### Calculated density of states near the Fermi level and work function of films that contain tin

Calculations with optB86b-vdW, carried out in VASP 6.6.1, provide the density of states near the Fermi level and work function of the 8 films that contain tin listed below. The calculations were performed on structures that had been relaxed beforehand with PBEsol.

| crystal | crystal structure | film | DOS within 0.2 eV of the Fermi level (states/eV per atom) | work function (eV) |
|---|---|---|---|---|
| K2Sn2TeC(11-20) | P3m1 | 5.7 Å | 0.256 | 2.3 |
| LiAg2Sn(110) | Heusler | 9.3 Å | 0.289 | 4.3 |
| TaSiSn(0001) | – | 9 Å, Sn at the surface | 0.671 | 4.3 |
| Au3Sn8Sb4(001) | – | 10 Å, Sb at the surface | 0.347 | 4.4 |
| MnAlCoSn(110) | – | 8 Å, Sn at the surface | 0.712 | 4.4 |
| Ta2AlGa4Sn(100) | – | 8 Å, Sn at the surface | 0.366 | 4.5 |
| AuSn4(001) | – | 10 Å, Sn at the surface | 0.460 | 4.5 |
| CuAg2Sn(010) | P2_1/m | 9.1 Å | 0.258 | 4.6 |

The highest density of states near the Fermi level in the table belongs to MnAlCoSn(110) (0.712 states/eV per atom). The lowest belongs to K2Sn2TeC(11-20) (0.256 states/eV per atom). The work function and the density of states near the Fermi level of these crystals do not appear to be related in any clear way.